We calculated maximum atomic spin moment, Fermi velocity and density of states near the Fermi level for 6 crystals that contain gold. The method was PW91 and the program was VASP 6.6.1. The results are collected in the table below. The atomic positions and cell shapes had already been relaxed with PBE. The present calculations start from those structures. Unlike the other columns, the mean atomic mass was not computed. It is simply read off from the formula.

| crystal | max. spin moment of an atom (μB) | mean Fermi velocity (×10⁵ m/s) | mean atomic mass (u) | DOS within 0.2 eV of the Fermi level (states/eV per atom) |
|---|---|---|---|---|
| CuAuPtRu | 0.41 | 2.3 | 139.2 | 1.137 |
| NiCuAuPt | 0.52 | 2.6 | 128.6 | 1.046 |
| CoCuAuPt | 1.88 | 2.7 | 128.6 | 0.942 |
| ZnFeNiAu | 2.72 | 2.6 | 94.2 | 0.915 |
| FeCuAuPt | 3.00 | 3.5 | 127.9 | 0.754 |
| MnCuAuPt | 3.77 | 7.1 | 127.6 | 0.286 |

For the Fermi velocity, the two ends of the range are MnCuAuPt and CuAuPtRu. MnCuAuPt sits at the top with 7.1 ×10⁵ m/s, and CuAuPtRu sits at the bottom with 2.3 ×10⁵ m/s. Sorting the rows by density of states near the Fermi level reveals a pattern. Crystals whose density of states near the Fermi level is higher tend to have a Fermi velocity that is lower, though not in every case. The tendency does not hold everywhere. Take CoCuAuPt and ZnFeNiAu. The density of states near the Fermi level of CoCuAuPt is 0.942 states/eV per atom and that of ZnFeNiAu is 0.915 states/eV per atom, so CoCuAuPt has the higher density of states near the Fermi level. Even so, the Fermi velocity of CoCuAuPt is higher than that of ZnFeNiAu, 2.7 ×10⁵ m/s compared with 2.6 ×10⁵ m/s.